# Calculated mean nearest-neighbour distance and band gap of films that contain tellurium

Data: mean nearest-neighbour distance and band gap of 13 films that contain tellurium, each value calculated in VASP 6.6.1 with PBE.

| crystal | crystal structure | film | mean nearest-neighbour distance (Å) | band gap (eV) |
|---|---|---|---|---|
| Bi4Te3(11-20) | R-3m | 8.9 Å | 2.990 | 0.169 |
| ZrTe(010) | Pnma | 7.6 Å | 2.826 | 0.000 |
| PdPtTe2(11-20) | R3m | 4.0 Å | 2.564 | 0.248 |
| InPbTe2(11-20) | R-3m | 9.0 Å | 3.007 | 0.000 |
| Fe2TeSe(11-20) | P-6m2 | 4.0 Å | 2.493 | 0.000 |
| SnTe(110) | rock salt | 4.5 Å | 2.979 | 0.820 |
| MnTe2(001) | Pa-3 | 6.4 Å | 2.706 | 0.000 |
| In2Sb2Te5Se(010) | Cm | 8.5 Å | 2.772 | 1.230 |
| GaAuTe2(11-20) | R3m | 6.8 Å | 2.637 | 0.259 |
| Zn2TeSe(11-20) | R3m | 6.3 Å | 2.486 | 1.732 |
| Sb4Te5Se(010) | C2/m | 8.5 Å | 2.777 | 0.844 |
| CdHgTeSe(11-20) | – | 9 Å, Te at the surface | 2.703 | 1.163 |
| NiPdTe4(010) | C2/m | 8.0 Å | 2.571 | 0.000 |

In this table, the band gap and the mean nearest-neighbour distance show no clear relation. The largest mean nearest-neighbour distance belongs to InPbTe2(11-20) (3.007 Å), the smallest mean nearest-neighbour distance to Zn2TeSe(11-20) (2.486 Å).